**Band gap, effective electron mass and effective hole mass across crystals that contain oxygen**

This table gives calculated band gap, effective electron mass and effective hole mass for 7 crystals that contain oxygen. The calculations used PBE+U and were run in Quantum ESPRESSO. All structures had been relaxed with PBEsol before these calculations. The mean atomic mass comes straight from the formula, not from the calculations.

```
crystal,band gap (eV),mean atomic mass (u),electron mass (mₑ),hole mass (mₑ)
ScZnAlO4 (R3m),3.59,29,0.4,2.4
HfTiPb2O6 (P4/mmm),2.36,74,0.3,0.5
HfSi2SnO8 (Immm),2.62,40,0.4,1.6
NaSbSeO (R3m),1.32,60,0.3,1.0
Si2SnCO8 (Immm),2.72,26,0.4,1.7
AlFeBi2O6 (R3),2.10,60,1.4,1.8
MgZn2O3 (I-4m2),1.93,34,0.2,0.7
```

Of all entries, ScZnAlO4 has the largest effective hole mass (2.4 mₑ) and HfTiPb2O6 the smallest effective hole mass (0.5 mₑ). Ordering the crystals by rising effective electron mass puts them roughly in order of rising effective hole mass too. Compare HfTiPb2O6 and MgZn2O3. The effective electron mass is 0.3 mₑ for HfTiPb2O6 and 0.2 mₑ for MgZn2O3, so HfTiPb2O6 has the larger effective electron mass. Still, its effective hole mass of 0.5 mₑ is smaller than the 0.7 mₑ of MgZn2O3.